**Films that contain vanadium compared by ionisation energy and mean nearest-neighbour distance**

For 10 films that contain vanadium the table gives ionisation energy and mean nearest-neighbour distance, each value calculated at the r2SCAN level with VASP 6.6.1.

```
crystal          crystal structure    film  ionisation energy (eV)  mean nearest-neighbour distance (Å)
TaVO5(010)                  P2_1/m   9.3 Å                    6.66                               1.7866
LuVO4(001)                  I4_1/a   5.5 Å                    7.78                               1.7991
V2Zn2O7(110)                  C2/m  15.1 Å                    7.73                               1.7679
V2SiS2N2(11-20)              P-6m2   7.5 Å                    5.57                               1.9662
NbVO5(010)                      Cm   7.4 Å                    7.31                               1.7341
VCoSi(110)            half-Heusler   9.5 Å                    4.45                               2.2675
V2CdO6(010)                   C2/m   3.6 Å                    7.62                               1.7437
VGe2B(11-20)                  P3m1   7.2 Å                    4.81                               2.1116
V2O5(010)                     Pmmn  11.6 Å                    6.90                               1.6976
VGe2Sb(11-20)                  R3m   3.6 Å                    4.93                               2.4068
```

Looking across the table, a larger mean nearest-neighbour distance tends to come with a lower ionisation energy. An exception is LuVO4(001): its mean nearest-neighbour distance is larger than that of V2O5(010) (1.7991 Å against 1.6976 Å), yet its ionisation energy is higher (7.78 eV against 6.90 eV).